Calculated density of states near the Fermi level, surface energy, work function and mean nearest-neighbour distance of films that contain lithium

Calculated values of density of states near the Fermi level, surface energy, work function and mean nearest-neighbour distance follow for 8 films that contain lithium. Method: PBEsol. Program: GPAW 26.7.0.

```
crystal,crystal structure,film,DOS within 0.2 eV of the Fermi level (states/eV per atom),surface energy (J/m²),work function (eV),mean nearest-neighbour distance (Å)
LiTiS2(10-10),P-3m1,5.9 Å,0.77,0.8,4.711,2.403
LiPd2Ge(110),Heusler,6.4 Å,0.45,1.0,4.077,2.520
Li3GaIn(11-20),R3m,6.8 Å,0.44,0.8,3.913,2.726
LiIn(110),CsCl type,4.7 Å,0.31,0.5,3.535,2.963
LiPb(110),CsCl type,5.0 Å,0.58,0.5,3.400,3.018
Li3Au(110),Fm-3m,11.0 Å,0.40,0.7,3.309,2.643
Li5Mg(10-10),P-62m,4.6 Å,0.58,0.5,2.961,2.980
Li9Al4(001),P-1,5.1 Å,0.34,0.6,2.905,2.684
```

Crystals with a larger mean nearest-neighbour distance mostly have a lower surface energy. Li3GaIn(11-20) and Li3Au(110) are an exception. The mean nearest-neighbour distance of Li3GaIn(11-20), 2.726 Å, exceeds that of Li3Au(110), 2.643 Å, yet the surface energy of Li3GaIn(11-20) is higher: 0.8 J/m² against 0.7 J/m². At the top of the range in mean nearest-neighbour distance stands LiPb(110), with 3.018 Å. At the bottom stands LiTiS2(10-10), with 2.403 Å.